# Calculated change in volume per atom and density of states near the Fermi level for point defects in crystals that contain cobalt

Using VASP with PBE, I calculated the change in volume per atom and density of states near the Fermi level of 9 point defects in crystals that contain cobalt, as listed below.

```
crystal     crystal structure                      defect  change in volume (%)  DOS within 0.4 eV of the Fermi level (states/eV per atom)
CoNi3Si8                 Cmmm  Ag-doped, cell of 24 atoms                 4.627                                                       0.28
ScCo2             cubic Laves                    12.5% Zr                 0.057                                                       1.20
CoNi2Si6                P-3m1  Au-doped, cell of 36 atoms                 3.614                                                       0.27
CoNi2RuSi8               P2/m  Cu-doped, cell of 24 atoms                 1.366                                                       0.28
Al2CoRh                P4/mmm                      25% Ni                 0.560                                                       0.38
Co2NiCu3                P-3m1                    12.5% Pd                 2.026                                                       0.88
MnCo2Ge               Heusler                      25% Ni                 1.598                                                       0.53
TaCo2             cubic Laves                      25% Mo                −1.240                                                       1.55
CoSi2                fluorite                    6.25% Ge                 1.029                                                       0.37
```

There was a general tendency for a higher density of states near the Fermi level to go with a smaller change in volume per atom. One exception was Co2NiCu3 with 12.5% Pd: its density of states near the Fermi level was higher than that of CoSi2 with 6.25% Ge (0.88 states/eV per atom against 0.37 states/eV per atom), yet its change in volume per atom was larger (2.026 % against 1.029 %).

Taking only the 4 crystals that contain nickel, I got a mean change in volume per atom of 2.908 %. The others gave a mean of 0.401 %. In terms of change in volume per atom, Ag-doped CoNi3Si8 was at the top with 4.627 % and TaCo2 with 25% Mo at the bottom with −1.240 %.